### Band gaps of crystals that contain potassium

For 10 crystals that contain potassium, I calculated band gaps with PBEsol+D3(BJ) in VASP 6.6.1, and the table collects them. Before these runs, all structures were relaxed with r2SCAN. Mean atomic mass in the table comes from the formula, not from the calculations. Measured band gaps are usually larger than those from PBEsol+D3(BJ). Some of the crystals listed exist only on paper, and calculations of this kind do not settle whether all of them can be made.

```
crystal	band gap (eV)	mean atomic mass (u)
K2BrClO6 (R3m)	4.4	28.95
KBrO3 (R3m)	3.7	33.40
Rb2KAsF6 (Fm-3m)	4.5	39.89
Rb2KAsClF5 (I4mm)	4.3	41.54
Rb2KAsCl3F3 (Fmm2)	3.4	44.83
Rb2KAsCl5F (I4mm)	3.4	48.12
KTlO (C2/m)	1.1	86.49
CsK3Tl4O4 (P1)	1.2	94.31
CsKTl2O2 (P-1)	1.2	102.13
Cs3KTl4O4 (P1)	1.3	109.95
```

Of all entries, Rb2KAsF6 shows the largest band gap, 4.5 eV, and KTlO the smallest, 1.1 eV. By and large, the mean atomic mass is lower for crystals whose band gap is larger. Not every crystal follows the trend. For Cs3KTl4O4 the band gap is 1.3 eV, larger than the 1.1 eV of KTlO, and still its mean atomic mass (109.95 u) is higher than that of KTlO (86.49 u).